Density of states near the Fermi level and change in volume per atom of point defects in crystals that contain tantalum

Below, 18 point defects in crystals that contain tantalum are listed together with their density of states near the Fermi level and change in volume per atom. All values were computed in the unnamed plane-wave code with PBEsol.

```
crystal,crystal structure,defect,DOS within 0.4 eV of the Fermi level (states/eV per atom),change in volume (%)
TiTa3C4,Pm-3m,"Cl-doped, cell of 32 atoms",0.302,3.515
HfTaCN,Cm,"Bi-doped, cell of 24 atoms",0.286,3.292
Ta5NbN6,Pm,"Sb-doped, cell of 24 atoms",0.153,1.807
Ta6NbC7,Immm,16.7% Hf,0.306,1.452
Ta,bcc,3.12% Y,1.292,1.192
TiTaSi4,Amm2,"As-doped, cell of 30 atoms",0.453,0.905
Ti7TaC4,R3m,"Zr-doped, cell of 48 atoms",0.548,0.863
TaC,rock salt,"Cd-doped, cell of 54 atoms",0.286,0.693
BaSrTa2O6,P4/mmm,"F-doped, cell of 40 atoms",0.258,0.611
Ti3Ta3Al2C4,P3m1,"Nb-doped, cell of 48 atoms",0.337,0.246
TaGe2,P6_222,"Ga-doped, cell of 27 atoms",0.319,-0.103
Ta3B4,Immm,"C-doped, cell of 35 atoms",0.281,-0.457
ZrTa4C5,C2/m,"Ti-doped, cell of 30 atoms",0.289,-0.485
Ta2Nb2AsP3,Cm,12.5% Mo,0.243,-0.536
TaW2Si6,C2/m,"V-doped, cell of 45 atoms",0.236,-0.829
Ta5W4Mo,P4/mmm,"Mn-doped, cell of 40 atoms",0.678,-0.949
TaNbC2,C2/m,"V-doped, cell of 32 atoms",0.356,-1.040
TaSi2C3,P3m1,"Cr-doped, cell of 48 atoms",0.189,-1.298
```

The largest change in volume per atom in the table belongs to Cl-doped TiTa3C4 (3.515 %), the smallest change in volume per atom to Cr-doped TaSi2C3 (-1.298 %). The density of states near the Fermi level shows no systematic dependence on the change in volume per atom for these crystals.